For 14 crystals of space group Cm I calculated minimum direct gap and effective hole mass with PBE. The runs were done in CP2K, and the results are in the table. The input structures are PBE+D3(BJ)-relaxed. The mean atomic mass is not a calculated result. It follows directly from the formula.

| crystal | mean atomic mass (u) | minimum direct gap (eV) | hole mass (mₑ) |
|---|---|---|---|
| HfSeS | 96.5 | 0.83 | 0.6 |
| ZrHf3SeS7 | 77.5 | 0.71 | 0.3 |
| ZrHfSe2S2 | 82.0 | 0.50 | 0.3 |
| W2Mo2Te3S5 | 91.9 | 1.27 | 1.1 |
| W2SeS3 | 90.5 | 1.52 | 0.7 |
| W4Se7S | 110.0 | 1.21 | 0.8 |
| PtSn2SeS5 | 74.6 | 1.15 | 0.4 |
| Mo4SeS7 | 57.3 | 1.38 | 0.7 |
| ZrHf2SeS5 | 76.4 | 0.93 | 0.6 |
| WMoSe2S2 | 83.6 | 1.37 | 0.7 |
| Sb2AsPS6 | 54.2 | 1.46 | 0.8 |
| Ta2BiPS4O4 | 66.2 | 2.31 | 1.3 |
| W2MoTeS5 | 83.5 | 1.48 | 0.8 |
| WMo3Se3S5 | 72.4 | 1.41 | 0.8 |

The minimum direct gap of Ta2BiPS4O4 is the largest in the set (2.31 eV), and that of ZrHfSe2S2 is the smallest (0.50 eV). Crystals with a larger minimum direct gap tend to have a larger effective hole mass as well, though not without exceptions. W2SeS3 goes against this: its minimum direct gap is larger than that of W2Mo2Te3S5 (1.52 eV against 1.27 eV), yet its effective hole mass is smaller (0.7 mₑ against 1.1 mₑ). Another case of this kind concerns Mo4SeS7 and W4Se7S. Of the two, Mo4SeS7 has the larger minimum direct gap, 1.38 eV as opposed to 1.21 eV, whereas its effective hole mass is smaller: 0.7 mₑ against 0.8 mₑ for W4Se7S. Mean minimum direct gap: 0.74 eV for the 4 crystals that contain hafnium, 1.46 eV for the remaining ones.